### Table of minimum direct gap, density and effective electron mass for crystals that contain chlorine

Listed below are 10 crystals that contain chlorine together with their minimum direct gap, density and effective electron mass. All values were calculated with PBEsol using GPAW.

```
crystal      structure  minimum direct gap (eV)  density (g/cm³)  electron mass (mₑ)
Na3Li3I2Cl4       P2/m                      3.0            3.003               0.402
CsSrCl3             Cm                      5.2            3.067               0.412
Ca2AsCl           R-3m                      1.4            3.068               0.444
Cs4TiSnCl12     P4/mmm                      2.3            3.473               3.224
Li6HS2Cl            C2                      3.8            1.388               0.585
RbK2BiCl6        Fm-3m                      3.8            2.618               0.663
CsCu2Cl3          Cmcm                      1.9            3.973               0.398
K4PCl            P-6m2                      0.5            2.040               0.177
CsRbTlSbCl6      F-43m                      1.1            3.647               0.218
Cs4PCl           P-6m2                      0.5            4.262               0.246
```

Crystals with a larger effective electron mass tend to have a larger minimum direct gap as well. Cs4TiSnCl12 and CsSrCl3 go against this. Although the effective electron mass of Cs4TiSnCl12 (3.224 mₑ) is larger than that of CsSrCl3 (0.412 mₑ), a smaller minimum direct gap is obtained for Cs4TiSnCl12: 2.3 eV against 5.2 eV.

Calculations like these leave open whether all listed crystals can be made, since some of them exist only on paper.